**Computed minimum direct gaps for crystals that contain tellurium**

Using evGW@r2SCAN in VASP 6.6.1, we calculated the minimum direct gaps of 6 crystals that contain tellurium, and the results are collected in the table below. The crystal structures had already been relaxed with r2SCAN+rVV10 before these calculations were made. The figure for mean atomic mass is no product of the calculations: the formula fixes it.

| crystal | minimum direct gap (eV) | mean atomic mass (u) |
|---|---|---|
| Mo2TeSe2S (P3m1) | 1.190 | 84.92 |
| Te2C (rutile) | 3.124 | 89.07 |
| ScGe2SbTe5 (P3m1) | 0.638 | 105.55 |
| Sn2TeSe (Pmn2_1) | 1.169 | 111.00 |
| ScGe2BiTe5 (P3m1) | 0.982 | 115.24 |
| WTe2 (P6_3/mmc) | 1.423 | 146.35 |

No crystal in the table has a minimum direct gap above that of Te2C, which comes to 3.124 eV, and none falls below that of ScGe2SbTe5, at 0.638 eV. Knowing the minimum direct gap of a crystal in this table tells one little about its mean atomic mass. A similar minimum direct gap need not mean a similar mean atomic mass. Mo2TeSe2S and Sn2TeSe are all but level on minimum direct gap, at 1.190 eV and 1.169 eV, but their mean atomic mass comes to 84.92 u and 111.00 u respectively.